Films that contain niobium: density of states near the Fermi level and work function

Here we collect the density of states near the Fermi level and work function of 16 films that contain niobium. The values come from calculations with HSE06, run in the unnamed code. These calculations start from structures relaxed beforehand with r2SCAN.

<table>
<tr><th>crystal</th><th>crystal structure</th><th>film</th><th>DOS within 0.2 eV of the Fermi level (states/eV per atom)</th><th>work function (eV)</th></tr>
<tr><td>Nb7Ru(100)</td><td>I4/mmm</td><td>4.6 Å</td><td>1.01</td><td>4.4</td></tr>
<tr><td>Ta6Nb(10-11)</td><td>R-3</td><td>8.2 Å</td><td>0.92</td><td>4.0</td></tr>
<tr><td>TaNb4Mo5(110)</td><td>P4/mmm</td><td>4.5 Å</td><td>0.91</td><td>4.4</td></tr>
<tr><td>Ta2NbW5(100)</td><td>I4/mmm</td><td>4.5 Å</td><td>0.90</td><td>4.7</td></tr>
<tr><td>Nb8Au(100)</td><td>I4/mmm</td><td>14.5 Å</td><td>0.82</td><td>3.7</td></tr>
<tr><td>Nb2W(001)</td><td>I4/mmm</td><td>9.7 Å</td><td>0.82</td><td>3.9</td></tr>
<tr><td>Nb2Ni(100)</td><td>I4/mcm</td><td>12.3 Å</td><td>0.80</td><td>3.6</td></tr>
<tr><td>TiNb2Mo3(101)</td><td>P4/mmm</td><td>12.0 Å</td><td>0.77</td><td>3.6</td></tr>
<tr><td>Nb8Ru(101)</td><td>I4/mmm</td><td>12.3 Å</td><td>0.74</td><td>3.6</td></tr>
<tr><td>Nb4Sn3(101)</td><td>I4/mmm</td><td>3.5 Å</td><td>0.74</td><td>3.7</td></tr>
<tr><td>Nb5W2(100)</td><td>I4/mmm</td><td>8.0 Å</td><td>0.68</td><td>3.7</td></tr>
<tr><td>NbS(11-20)</td><td>NiAs type</td><td>9.8 Å</td><td>0.67</td><td>3.9</td></tr>
<tr><td>MgNbPt2(110)</td><td>P4/mmm</td><td>6.1 Å</td><td>0.45</td><td>4.4</td></tr>
<tr><td>Nb2Al3Cu(10-10)</td><td>P6_3/mmc</td><td>8.8 Å</td><td>0.44</td><td>4.2</td></tr>
<tr><td>Nb2Al3Ni(10-10)</td><td>P6_3/mmc</td><td>8.9 Å</td><td>0.42</td><td>4.1</td></tr>
<tr><td>NbAl5Ni2(100)</td><td>I4/mmm</td><td>7.9 Å</td><td>0.27</td><td>4.4</td></tr>
</table>

Of all crystals here, Nb7Ru(100) has the highest density of states near the Fermi level, with 1.01 states/eV per atom. At the other end is NbAl5Ni2(100), with 0.27 states/eV per atom. We find no clear link between the density of states near the Fermi level and the work function here. Crystals that contain aluminium number 3. On average their density of states near the Fermi level is 0.38 states/eV per atom, against 0.79 states/eV per atom for the others.